# Table of distance to the site's neighbours, gap between filled and empty levels and change in volume per atom for point defects in crystals that contain oxygen

Listed are 8 point defects in crystals that contain oxygen. For each, distance to the site's neighbours, gap between filled and empty levels and change in volume per atom were calculated with r2SCAN, using VASP.

\begin{tabular}{lrrrrr}
\hline
crystal & crystal structure & defect & mean distance to neighbours (Å) & gap between filled and empty levels (eV) & change in volume (\%) \\
\hline
Si3Bi2O9 & P6\_3/m & Se-doped, cell of 28 atoms & 2.2408 & 3.4 & 8.72 \\
AlBO3 & R-3c & 4.17\% P & 1.7859 & 1.7 & 5.34 \\
ZrHfGe2O8 & P422 & Nb-doped, cell of 48 atoms & 2.1780 & 1.6 & -0.47 \\
ZnO & zinc blende & Pb-doped, cell of 32 atoms & 2.3197 & 1.6 & 3.68 \\
Rb2MoO4 & C2/m & Cl-doped, cell of 28 atoms & 2.3754 & 1.1 & 4.40 \\
Sc2GaInO6 & R3 & Si-doped, cell of 40 atoms & 1.8412 & 0.0 & -0.16 \\
ScAl2GaO6 & R3 & Zn-doped, cell of 40 atoms & 2.0868 & 0.0 & 1.57 \\
CaZrO3 & cubic perovskite & 12.5\% Nb & 2.0053 & 0.0 & -1.05 \\
\hline
\end{tabular}

The data show a general tendency for change in volume per atom to increase as gap between filled and empty levels increases. One exception: gap between filled and empty levels is 1.6 eV for Nb-doped ZrHfGe2O8 and 0.0 eV for Zn-doped ScAl2GaO6, while change in volume per atom is −0.47 % for Nb-doped ZrHfGe2O8 and 1.57 % for Zn-doped ScAl2GaO6, so the change in volume per atom of Nb-doped ZrHfGe2O8 is smaller despite its larger gap between filled and empty levels.